### Table of minimum direct gap and mean nearest-neighbour distance for sheets that contain germanium

This table holds calculated values for 12 sheets that contain germanium. It gives their minimum direct gap and mean nearest-neighbour distance. r2SCAN in VASP 6.6.1 was used.

```
crystal	minimum direct gap (eV)	mean nearest-neighbour distance (Å)
GeBi2Se4	0.587	2.82
GeBi2S4	0.619	2.70
GeSe2	0.734	2.56
HgGeBr6	1.806	2.54
GeSe	2.813	2.54
CdGeBr6	1.917	2.54
MgGeBr6	2.040	2.52
ZnGeBr6	1.893	2.51
Sc2GeS4	1.049	2.50
GeSn2S6	1.896	2.46
Hf2GeSnO6	3.897	2.04
Ge3Sb2O9	4.692	1.77
```

The largest value of the minimum direct gap is 4.692 eV, for Ge3Sb2O9. The smallest is 0.587 eV, for GeBi2Se4. The minimum direct gap and the mean nearest-neighbour distance tend to move in opposite directions. A larger minimum direct gap mostly goes with a smaller mean nearest-neighbour distance. The tendency does not hold for GeSe and Sc2GeS4. The minimum direct gap of GeSe is larger (2.813 eV, against 1.049 eV for Sc2GeS4). Its mean nearest-neighbour distance is larger (2.54 Å, against 2.50 Å).